**Computed maximum atomic spin moment and work function for films that contain iron**

In SIESTA, with LDA, the maximum atomic spin moment and work function were calculated for 9 films that contain iron, and the table reports the results. Relaxation of the crystal structures had been done beforehand with PBE.

| crystal | crystal structure | film | max. spin moment of an atom (μB) | work function (eV) |
|---|---|---|---|---|
| TiAlFe2(110) | – | 8 Å, Ti at the surface | 1.32 | 4.7 |
| Nb5Mn3Fe2(010) | – | 11 Å, Fe at the surface | 1.41 | 4.2 |
| Fe2Co3Ru(100) | – | 8 Å, Ru at the surface | 2.65 | 4.5 |
| Fe2As(100) | P4/nmm | 9.2 Å | 2.66 | 4.7 |
| FeCoNi(100) | I4mm | 5.0 Å | 2.89 | 4.4 |
| Fe3Co2Pt(110) | P4/mmm | 3.9 Å | 3.05 | 4.8 |
| MnFe2CoNi2(001) | P2/m | 6.1 Å | 3.14 | 4.9 |
| FeSe(11-20) | NiAs type | 7.7 Å | 3.19 | 5.4 |
| MnFe6Co(010) | – | 8 Å, Mn at the surface | 3.27 | 4.8 |

In general, a larger work function goes with a larger maximum atomic spin moment in this table. An exception is TiAlFe2(110) against FeCoNi(100): TiAlFe2(110) has the larger work function of the two (4.7 eV against 4.4 eV), yet its maximum atomic spin moment of 1.32 μB is smaller than that of FeCoNi(100) (2.89 μB).